# Calculated elastic constant C12 and formation energy of crystals that contain barium

I used UPET 0.3.1 with PET-OMat-S+D3(BJ) to calculate the elastic constant C12 and formation energy of 10 crystals that contain barium. The table collects the results.

\begin{tabular}{lrrr}
\hline
crystal & structure & C12 (GPa) & formation energy (eV/atom) \\
\hline
BaCa2AsP & P4mm & 8.0 & -1.002 \\
BaSr2AsP & P4mm & 10.5 & -0.874 \\
BaMg2AsP & P4mm & 11.7 & -0.832 \\
Ba2PI & R-3m & 14.4 & -1.569 \\
BaCd2AsP & P4mm & 16.0 & -0.448 \\
BaBeTe2 & P3m1 & 17.6 & -0.550 \\
BaBeSe2 & P3m1 & 25.9 & -0.847 \\
Ba3Se2S & P-6m2 & 28.7 & -2.069 \\
BaBeS2 & P3m1 & 31.4 & -1.045 \\
BaPb2P2 & P-3m1 & 52.0 & -0.344 \\
\hline
\end{tabular}

Knowing the formation energy of a crystal in this table tells little about its elastic constant C12. The elastic constant C12 of BaPb2P2, 52.0 GPa, is the highest in the table, and that of BaCa2AsP, 8.0 GPa, is the lowest.